# Crystals of space group R-3m: basal-plane thermal expansion coefficient at 300 K and elastic constant C12

Here 11 crystals of space group R-3m are set side by side by their basal-plane thermal expansion coefficient at 300 K and elastic constant C12. Every value was computed with PET-OMAD-S using UPET.

```
crystal  basal-plane thermal expansion coefficient at 300 K (×10⁻⁶/K)  C12 (GPa)
As                                                               0.02         46
Li3Al2                                                          22.42         18
Al4C3                                                            5.57        132
LiHF2                                                           49.97         20
CoPdO2                                                           6.59        131
Ca2AsI                                                          16.24         18
MgZnO2                                                          14.70        111
YCuO2                                                           -1.87         57
ZrTiN2                                                           8.09        135
SrHgO2                                                          13.70         33
NaTiS2                                                          17.47         31
```

There is a general trend linking the two properties. Crystals whose basal-plane thermal expansion coefficient at 300 K is larger mostly have an elastic constant C12 that is lower. ZrTiN2 and YCuO2 go against the tendency: ZrTiN2 has the larger basal-plane thermal expansion coefficient at 300 K of the two (8.09 ×10⁻⁶/K against -1.87 ×10⁻⁶/K), while its elastic constant C12 is higher (135 GPa against 57 GPa).